Minimum direct gap and density of crystals of space group Amm2

The values below are calculated, not measured. They give the minimum direct gap and density of 13 crystals of space group Amm2, from AM05 runs in SIESTA 5.4.2.

```
crystal,minimum direct gap (eV),density (g/cm³)
Cu2BrCl,1.01,5.8
Cd4SeS3,1.01,5.1
Zn3CdTe4,1.13,5.7
Cd3PbSe4,1.23,5.7
NbPb2BiO6,1.76,7.8
GeSnO3,2.02,5.8
KLaTi2O6,2.17,5.2
Li2NbVO6,2.25,3.2
SrTiO3,2.27,5.1
BaCaTi2O6,2.44,5.0
KNbO3,2.68,4.6
NaNbO3,2.85,4.4
Na2BrCl,3.80,2.5
```

The density is almost equal for Cd4SeS3 (5.1 g/cm³) and BaCaTi2O6 (5.0 g/cm³). The minimum direct gap is not: 1.01 eV for Cd4SeS3, 2.44 eV for BaCaTi2O6. The density and the minimum direct gap tend to move in opposite ways. A higher density usually comes with a smaller minimum direct gap. Compare GeSnO3 and Cd4SeS3: density 5.8 g/cm³ and 5.1 g/cm³, minimum direct gap 2.02 eV and 1.01 eV. Here the crystal with the higher density has the larger minimum direct gap, against the trend.